**Single layers: minimum direct gap and mean nearest-neighbour distance**

Below are 9 single layers with their minimum direct gap and mean nearest-neighbour distance. Each value was computed in VASP at the PBE level.

```
crystal   minimum direct gap (eV)  mean nearest-neighbour distance (Å)
CuAuO4F2                     1.10                               1.6329
BeSiSeC                      1.88                               1.9494
GeSnS2                       1.86                               2.4714
CdPt3Se4                     0.47                               2.4858
MgZnAsCl                     1.17                               2.5057
GePb3Se4                     0.94                               2.7988
Mg4I5Br3                     3.72                               2.8081
BiAsTe2S                     1.08                               2.8481
Bi2I3Br3                     2.76                               2.9726
```

The minimum direct gap and the mean nearest-neighbour distance show no clear relation in this table. Of all entries, Mg4I5Br3 shows the largest minimum direct gap, 3.72 eV. At the other end is CdPt3Se4, with 0.47 eV. Minimum direct gap: 1.10 eV for CuAuO4F2, 1.08 eV for BiAsTe2S. Mean nearest-neighbour distance: 1.6329 Å and 2.8481 Å. Close in the first, clearly apart in the second.